The following table summarizes calculated volume per atom, band gap and density for 9 crystals that contain oxygen. The calculations employed PBEsol+D3 as implemented in GPAW. Unlike the other columns, the mean atomic mass is determined by the formula alone and not by the calculations.

```
crystal           structure  mean atomic mass (u)  volume per atom (Å³)  band gap (eV)  density (g/cm³)
MgZnO2               P4/mmm                  30.4                  9.39          1.644             5.38
CuO                P4_2/mmc                  39.8                 10.65          0.000             6.20
CaCdSn2O6                R3                  48.6                 13.00          1.957             6.21
LaAlO3     cubic perovskite                  42.8                 10.67          3.442             6.66
La2O3                 P-3m1                  65.2                 15.76          3.780             6.87
LaInO3     cubic perovskite                  60.3                 13.83          1.876             7.25
LaGaO3     cubic perovskite                  51.3                 11.71          3.302             7.28
CeGaO3     cubic perovskite                  51.6                 11.54          0.000             7.42
Lu2O3                 P-3m1                  79.6                 12.38          3.847            10.67
```

The largest volume per atom in the table, 15.76 Å³, belongs to La2O3, and the smallest, 9.39 Å³, to MgZnO2. With some exceptions, the crystals with a higher mean atomic mass also show a larger volume per atom. One departure from the trend concerns CeGaO3 and CaCdSn2O6: the mean atomic mass of CeGaO3 is higher (51.6 u versus 48.6 u), yet its volume per atom (11.54 Å³) is smaller than that of CaCdSn2O6 (13.00 Å³). Similarly, Lu2O3 and LaInO3 depart from the trend: although the mean atomic mass of Lu2O3 is higher (79.6 u compared with 60.3 u), its volume per atom is smaller (12.38 Å³ versus 13.83 Å³). For LaAlO3 10.67 Å³, LaGaO3 11.71 Å³, LaInO3 13.83 Å³, the volume per atom increases consistently as the varied element moves down its group.